### Elastic constant C12, lattice parameter a and Young's modulus calculated for crystals of space group I-4m2 that contain tellurium

The following table contains elastic constant C12, lattice parameter a and Young's modulus for 15 crystals of space group I-4m2 that contain tellurium. The values were calculated with UPET 0.3.1 at the PET-OMat-S level.

| crystal | C12 (GPa) | a (Å) | Young's modulus (GPa) |
|---|---|---|---|
| Zn5TeS4 | 25.79 | 3.96 | 75.7 |
| Zn5TeSe2S2 | 24.62 | 4.05 | 71.5 |
| Zn5Te2S3 | 24.34 | 4.08 | 70.1 |
| ZnCd4TeS4 | 27.78 | 4.22 | 48.2 |
| Be2Cd3TeS4 | 38.39 | 3.90 | 46.6 |
| Cd5TeSe2S2 | 26.07 | 4.38 | 42.5 |
| Cd5Te2S3 | 25.06 | 4.40 | 41.6 |
| MgZn2Hg2Te5 | 17.20 | 4.54 | 41.0 |
| ZnCd2Te3 | 18.20 | 4.57 | 40.6 |
| Mg5TeSe4 | 24.30 | 4.32 | 38.9 |
| Hg5Te2S3 | 23.20 | 4.44 | 38.6 |
| Hg5TeSe4 | 19.95 | 4.50 | 38.5 |
| Mg2HgTe2Se | 21.53 | 4.54 | 37.4 |
| Mn2HgTe3 | 17.79 | 4.58 | 32.6 |
| Mg2HgTe3 | 20.00 | 4.66 | 31.3 |

Among the crystals listed, Be2Cd3TeS4 has the highest elastic constant C12, at 38.39 GPa, and MgZn2Hg2Te5 the lowest, at 17.20 GPa. The lattice parameter a is mostly smaller where the elastic constant C12 is higher. Against this trend, the lattice parameter a of Mg2HgTe3 (4.66 Å) is larger than that of MgZn2Hg2Te5 (4.54 Å), even though the elastic constant C12 of Mg2HgTe3 (20.00 GPa) is higher than that of MgZn2Hg2Te5 (17.20 GPa). No monotonic change of the elastic constant C12 is observed down the group in the series Zn5Te2S3 24.34 GPa, Cd5Te2S3 25.06 GPa, Hg5Te2S3 23.20 GPa, in which only one element is changed. Averaged over the 8 crystals that contain sulfur, the elastic constant C12 is 26.91 GPa. For the other crystals the average is 19.85 GPa.